# Crystals of space group Imm2 that contain molybdenum: calculated formation energy and volume per atom

The values of formation energy and volume per atom below were calculated, not measured. They cover 12 crystals of space group Imm2 that contain molybdenum and were obtained with PBE in CP2K.

\begin{tabular}{lrr}
\hline
crystal & formation energy (eV/atom) & volume per atom (Å³) \\
\hline
Ti2TaVMo2 & 0.11 & 16.6 \\
AlW2Mo & 0.01 & 15.7 \\
AlWMo2 & -0.05 & 15.7 \\
VMo3Si4Ge4 & -0.23 & 14.4 \\
TaMoC2 & -0.24 & 10.9 \\
NbWMoSi6 & -0.40 & 14.0 \\
Zr3MoN2 & -1.05 & 15.4 \\
TiMoN2 & -1.09 & 9.9 \\
Ti3MoN2 & -1.11 & 12.6 \\
Hf3MoN2 & -1.11 & 14.8 \\
ZrHfMoN3 & -1.15 & 12.0 \\
ZrHfNb2MoN5 & -1.22 & 11.1 \\
\hline
\end{tabular}

The largest volume per atom belongs to Ti2TaVMo2. The smallest belongs to TiMoN2. Where the volume per atom is larger, the formation energy is usually higher too. Hf3MoN2 and TaMoC2 go against the tendency. The volume per atom is larger for Hf3MoN2, at 14.8 Å³ against 10.9 Å³. Its formation energy is still lower, at -1.11 eV/atom against -0.24 eV/atom. The volume per atom in Ti3MoN2 12.6 Å³, Zr3MoN2 15.4 Å³, Hf3MoN2 14.8 Å³ is not monotonic. Yet only one element changes, down its group.